This table holds calculated maximum zone-centre phonon frequency without LO shift, density, mean nearest-neighbour distance and minimum optical phonon frequency for 12 crystals of space group Pa-3. The method was PET-OMat-S, run in UPET 0.3.1.

| crystal | max. phonon at Γ, no LO shift (cm⁻¹) | density (g/cm³) | mean nearest-neighbour distance (Å) | min. optical phonon at Γ (cm⁻¹) |
|---|---|---|---|---|
| IrO2 | 666 | 12.422 | 2.017 | 184.98 |
| GeO2 | 657 | 6.413 | 1.948 | 175.84 |
| RuS2 | 416 | 6.082 | 2.259 | 153.84 |
| AlP | 428 | 2.521 | 2.335 | 130.56 |
| OsS2 | 446 | 9.293 | 2.305 | 114.34 |
| SnO2 | 608 | 7.224 | 2.113 | 101.25 |
| RuTe2 | 219 | 8.804 | 2.669 | 92.20 |
| AlAs | 339 | 3.910 | 2.441 | 82.17 |
| CoP2 | 414 | 5.018 | 2.225 | 63.96 |
| AlSb | 290 | 4.496 | 2.667 | 43.38 |
| BaSb2 | 204 | 4.432 | 2.978 | -27.70 |
| TiO2 | 656 | 4.511 | 2.001 | -233.51 |

The maximum zone-centre phonon frequency without LO shift tends to fall as the mean nearest-neighbour distance rises. It is mostly lower where the mean nearest-neighbour distance is larger. AlP and CoP2 break the tendency. With 2.335 Å, the mean nearest-neighbour distance of AlP is larger than the 2.225 Å of CoP2. Its maximum zone-centre phonon frequency without LO shift, 428 cm⁻¹, is higher than the 414 cm⁻¹ of CoP2.

The phonon table lists imaginary frequencies as negative numbers. Any such value means the structure is not stable in this arrangement.